Calculations with MACE-MPA-0 in MACE 0.3.16 were carried out for 8 films with (010) faces, and the resulting surface energy and mean nearest-neighbour distance are collected in the table.

| crystal | crystal structure | film | surface energy (J/m²) | mean nearest-neighbour distance (Å) |
|---|---|---|---|---|
| ZrTiC2(010) | Pmmn | 9.0 Å | 2.0 | 2.20 |
| ZrHfTa2NbC5(010) | Imm2 | 6.8 Å | 2.0 | 2.21 |
| Ni2SiGe(010) | Pmc2_1 | 16.8 Å | 1.9 | 2.31 |
| NiPdGe2(010) | Pmn2_1 | 5.6 Å | 1.1 | 2.39 |
| ZrHfPdPtSi2(010) | Pmc2_1 | 15.1 Å | 2.0 | 2.56 |
| Mg6Se5S(010) | C2/m | 5.7 Å | 0.6 | 2.64 |
| W3SiGe5(010) | Fmm2 | 21.2 Å | 1.2 | 2.64 |
| AlGa3Sb4(010) | Cm | 4.3 Å | 0.4 | 2.64 |

Mean nearest-neighbour distance and surface energy run roughly against each other: the crystals with a larger mean nearest-neighbour distance mostly have a lower surface energy. Exceptions exist, such as ZrHfPdPtSi2(010) compared with Ni2SiGe(010). The mean nearest-neighbour distance of ZrHfPdPtSi2(010) (2.56 Å) is larger than that of Ni2SiGe(010) (2.31 Å), but its surface energy (2.0 J/m²) is higher than 1.9 J/m². The mean surface energy is 2.0 J/m² for the 3 crystals that contain zirconium and 1.0 J/m² for all others in the table.